Here we look at 12 crystals of two elements. For each one, the table gives the minimum direct gap and maximum zone-centre phonon frequency without LO shift, calculated with LDA using CP2K.

```
crystal  structure  minimum direct gap (eV)  max. phonon at Γ, no LO shift (cm⁻¹)
Si7Sn         Amm2                     0.34                                   498
Cu2O         Pn-3m                     0.55                                   680
Si7Sn        I-42m                     0.60                                   509
Si7Ge        I-42m                     0.62                                   511
CdTe      wurtzite                     0.70                                   153
SiGe2         P3m1                     0.90                                   409
Si2Ge         Imm2                     1.00                                   489
SiS2        P3_121                     2.27                                   546
Ge3N4       P6_3/m                     2.76                                   913
Si3N4       P6_3/m                     4.36                                  1056
Y2O3          R-3c                     4.58                                   597
AlN      rock salt                     6.14                                   476
```

The minimum direct gap spans a range from 0.34 eV for Si7Sn (Amm2) up to 6.14 eV for AlN. These are the smallest and largest values in the table. It is natural to ask whether the minimum direct gap and the maximum zone-centre phonon frequency without LO shift are linked. For the crystals in this table, there is no clear sign that they are.